For 10 crystals of space group R3, the band gaps listed in the table are results of calculations carried out with PySCF at the PW91 level. The crystal structures used here had previously been relaxed with PBEsol. Only the mean atomic mass is independent of the calculations, being determined by the formula alone.

| crystal | mean atomic mass (u) | band gap (eV) |
|---|---|---|
| Al3GaO6 | 24.7 | 4.812 |
| ScAl2GaO6 | 26.5 | 4.719 |
| Sc3BiO6 | 44.0 | 3.040 |
| ZnCdSi2O6 | 33.0 | 3.032 |
| Sc2AlBiO6 | 42.2 | 2.853 |
| Al3BiO6 | 38.6 | 2.675 |
| ZnCdGe2O6 | 41.9 | 1.928 |
| Zn3SeS2 | 56.5 | 1.839 |
| Zn6TeSeS4 | 60.6 | 1.493 |
| ZnCdSn2O6 | 51.1 | 1.235 |

In most of these crystals a higher mean atomic mass is matched by a smaller band gap, although this holds as a tendency rather than a rule. A counterexample is provided by Sc3BiO6, whose mean atomic mass is higher than that of Al3BiO6 (44.0 u against 38.6 u) while its band gap is larger (3.040 eV against 2.675 eV). Of the crystals in the table, Al3GaO6 has the largest band gap, at 4.812 eV, while ZnCdSn2O6 has the smallest, at 1.235 eV.